Worked example on crystals of three elements: elastic constant C13 and band gap

For this exercise, the elastic constant C13 and band gap of 7 crystals of three elements were calculated with optB88-vdW, using CP2K 2026.2, and collected in the table below.

```
crystal           C13 (GPa)  band gap (eV)
Ge3I4Br2 (P-3m1)      10.06          1.018
WMo3Te8 (P-6m2)       11.08          0.759
ZrSiTe (P4/nmm)       27.18          0.000
LiInSe2 (P-4m2)       27.28          1.050
ReTeS (R3m)           33.74          0.000
Pt2BrN (P-4m2)        98.80          0.000
Hf2CN4 (P-3m1)       118.37          2.548
```

- We found no clear connection between elastic constant C13 and band gap among these crystals.
- We split the table into the 3 crystals that contain tellurium and the others. The mean band gap was 0.253 eV for the first group and 1.154 eV for the second.
- With an elastic constant C13 of 27.18 GPa, ZrSiTe was close to LiInSe2 at 27.28 GPa. Their band gaps, however, were clearly apart, at 0.000 eV and 1.050 eV.